The table below lists the density of states near the Fermi level and defect formation energy of 12 point defects in crystals that contain boron, calculated with PBE in GPAW 26.7.0.

```json
[
  {"crystal": "ScRh3B", "crystal structure": "Pm-3m", "defect": "Sc vacancy, cell of 39 atoms", "DOS within 0.4 eV of the Fermi level (states/eV per atom)": 0.678, "defect formation energy (eV)": 5.62},
  {"crystal": "ScNbB2", "crystal structure": "Pmc2_1", "defect": "Sc-on-Nb antisite, cell of 32 atoms", "DOS within 0.4 eV of the Fermi level (states/eV per atom)": 0.539, "defect formation energy (eV)": 0.51},
  {"crystal": "ZrTaB2", "crystal structure": "R-3m", "defect": "Ta vacancy, cell of 27 atoms", "DOS within 0.4 eV of the Fermi level (states/eV per atom)": 0.401, "defect formation energy (eV)": 7.30},
  {"crystal": "MnB2", "crystal structure": "P6/mmm", "defect": "Mn vacancy, cell of 23 atoms", "DOS within 0.4 eV of the Fermi level (states/eV per atom)": 0.342, "defect formation energy (eV)": 0.09},
  {"crystal": "Ru2B3", "crystal structure": "P6_3/mmc", "defect": "B interstitial, cell of 41 atoms", "DOS within 0.4 eV of the Fermi level (states/eV per atom)": 0.307, "defect formation energy (eV)": 2.30},
  {"crystal": "LiGeB4", "crystal structure": "Pmmm", "defect": "Li-on-Ge antisite, cell of 24 atoms", "DOS within 0.4 eV of the Fermi level (states/eV per atom)": 0.250, "defect formation energy (eV)": -1.74},
  {"crystal": "NbWB4", "crystal structure": "P-6m2", "defect": "Nb vacancy, cell of 47 atoms", "DOS within 0.4 eV of the Fermi level (states/eV per atom)": 0.236, "defect formation energy (eV)": 4.63},
  {"crystal": "GaBBi2", "crystal structure": "P3m1", "defect": "Ga vacancy, cell of 35 atoms", "DOS within 0.4 eV of the Fermi level (states/eV per atom)": 0.222, "defect formation energy (eV)": -0.63},
  {"crystal": "AlInB2P4", "crystal structure": "R3m", "defect": "Al vacancy, cell of 31 atoms", "DOS within 0.4 eV of the Fermi level (states/eV per atom)": 0.209, "defect formation energy (eV)": 2.46},
  {"crystal": "MoB4", "crystal structure": "Immm", "defect": "F interstitial, cell of 26 atoms", "DOS within 0.4 eV of the Fermi level (states/eV per atom)": 0.163, "defect formation energy (eV)": 2.68},
  {"crystal": "Zn3BN3", "crystal structure": "P4/mmm", "defect": "N vacancy (6-fold site), cell of 27 atoms", "DOS within 0.4 eV of the Fermi level (states/eV per atom)": 0.102, "defect formation energy (eV)": 1.17},
  {"crystal": "AlB4PN4", "crystal structure": "R3m", "defect": "P vacancy, cell of 39 atoms", "DOS within 0.4 eV of the Fermi level (states/eV per atom)": 0.058, "defect formation energy (eV)": 1.71}
]
```

Among these crystals, the highest defect formation energy belongs to the Ta vacancy in ZrTaB2, at 7.30 eV, and the lowest to the Li-on-Ge antisite in LiGeB4, at -1.74 eV. No clear connection between defect formation energy and density of states near the Fermi level appears in these data.